Calculated distance to the site's neighbours and change in volume per atom for point defects in crystals that contain indium

Listed here are the distance to the site's neighbours and change in volume per atom of 11 point defects in crystals that contain indium. All values were obtained from PBEsol calculations run in VASP.

| crystal | crystal structure | defect | mean distance to neighbours (Å) | change in volume (%) |
|---|---|---|---|---|
| AlIn2N3 | P-3m1 | 25% Sn | 2.313 | 2.7 |
| CaIn2 | P6_3/mmc | 25% Ag | 3.144 | −4.3 |
| Al2GaInP4 | P3m1 | 25% Si | 2.498 | 2.7 |
| InAlN2 | P3m1 | Fe-doped, +1.6% biaxial strain in the (0001) plane, cell of 36 atoms | 2.030 | 0.1 |
| InAuTe2 | R3m | 14.3% Si | 2.761 | −1.2 |
| Sc3InN4 | I4/mmm | 12.5% C | 2.276 | 1.3 |
| In6SbAs5 | P3m1 | 16.7% Cd | 2.637 | −0.7 |
| In2Pt | antifluorite | 6.25% Mg | 2.764 | −0.4 |
| In5SbAs4 | R3m | 20% Mg | 2.626 | −1.2 |
| AlGaIn2Sb4 | I-42m | Zn-doped, cell of 32 atoms | 2.623 | −0.4 |
| In4Sb3As | Amm2 | 12.5% Cd | 2.724 | −1.0 |

When only the 4 crystals that contain aluminium are considered, the mean change in volume per atom is 1.3 %. The rest average −1.1 %. Distance to the site's neighbours and change in volume per atom run roughly against each other: the crystals with a larger distance to the site's neighbours mostly have a smaller change in volume per atom. A counterexample is given by In2Pt with 6.25% Mg and In5SbAs4 with 20% Mg. Although In2Pt with 6.25% Mg has the larger distance to the site's neighbours (2.764 Å against 2.626 Å), a larger change in volume per atom is obtained for it (−0.4 % against −1.2 %).